This table holds calculated transverse speed of sound, Poisson's ratio and bulk modulus for 15 crystals of two elements. The method is PET-OMAD-S, and the program is UPET. The column with the mean atomic mass needs no calculation. The formula fixes it.

```json
[
  {"crystal": "CaH2 (Pnma)", "mean atomic mass (u)": 14.03, "transverse speed of sound (km/s)": 3.950, "Poisson's ratio": 0.2274, "bulk modulus (GPa)": 47.92},
  {"crystal": "GaP (P4_2/mnm)", "mean atomic mass (u)": 50.35, "transverse speed of sound (km/s)": 2.969, "Poisson's ratio": 0.2956, "bulk modulus (GPa)": 73.51},
  {"crystal": "Mg3Hg (Cu3Au type)", "mean atomic mass (u)": 68.38, "transverse speed of sound (km/s)": 1.675, "Poisson's ratio": 0.3662, "bulk modulus (GPa)": 52.27},
  {"crystal": "YCu (CsCl type)", "mean atomic mass (u)": 76.23, "transverse speed of sound (km/s)": 2.311, "Poisson's ratio": 0.2986, "bulk modulus (GPa)": 72.37},
  {"crystal": "Zr5Be (R32)", "mean atomic mass (u)": 77.52, "transverse speed of sound (km/s)": 1.981, "Poisson's ratio": 0.3753, "bulk modulus (GPa)": 91.56},
  {"crystal": "Ta2P3 (Pnma)", "mean atomic mass (u)": 90.96, "transverse speed of sound (km/s)": 2.787, "Poisson's ratio": 0.3012, "bulk modulus (GPa)": 164.74},
  {"crystal": "W3Si4 (I4/mmm)", "mean atomic mass (u)": 94.84, "transverse speed of sound (km/s)": 3.652, "Poisson's ratio": 0.2208, "bulk modulus (GPa)": 223.80},
  {"crystal": "YAg (CsCl type)", "mean atomic mass (u)": 98.39, "transverse speed of sound (km/s)": 1.971, "Poisson's ratio": 0.3204, "bulk modulus (GPa)": 67.75},
  {"crystal": "Cu5Pt3 (R-3m)", "mean atomic mass (u)": 112.87, "transverse speed of sound (km/s)": 2.202, "Poisson's ratio": 0.3352, "bulk modulus (GPa)": 189.66},
  {"crystal": "VW (Fd-3m)", "mean atomic mass (u)": 117.39, "transverse speed of sound (km/s)": 2.182, "Poisson's ratio": 0.3721, "bulk modulus (GPa)": 230.58},
  {"crystal": "BaIn2 (P4/nmm)", "mean atomic mass (u)": 122.32, "transverse speed of sound (km/s)": 1.426, "Poisson's ratio": 0.3021, "bulk modulus (GPa)": 27.30},
  {"crystal": "W3Si (Pm-3n)", "mean atomic mass (u)": 144.90, "transverse speed of sound (km/s)": 2.806, "Poisson's ratio": 0.2946, "bulk modulus (GPa)": 270.30},
  {"crystal": "YAu2 (I4/mmm)", "mean atomic mass (u)": 160.95, "transverse speed of sound (km/s)": 1.819, "Poisson's ratio": 0.3200, "bulk modulus (GPa)": 107.30},
  {"crystal": "InBi (P4/mmm)", "mean atomic mass (u)": 161.90, "transverse speed of sound (km/s)": 0.936, "Poisson's ratio": 0.4159, "bulk modulus (GPa)": 46.59},
  {"crystal": "LaPt (Cmcm)", "mean atomic mass (u)": 167.00, "transverse speed of sound (km/s)": 0.785, "Poisson's ratio": 0.4609, "bulk modulus (GPa)": 86.37}
]
```

Crystals with a higher Poisson's ratio mostly have a lower transverse speed of sound. Compare VW and BaIn2. The Poisson's ratio of VW is higher, 0.3721 against 0.3021, but its transverse speed of sound is higher: 2.182 km/s against 1.426 km/s. Ta2P3 (Poisson's ratio 0.3012) and BaIn2 (Poisson's ratio 0.3021) are nearly level in Poisson's ratio. In transverse speed of sound they differ clearly, 2.787 km/s against 1.426 km/s.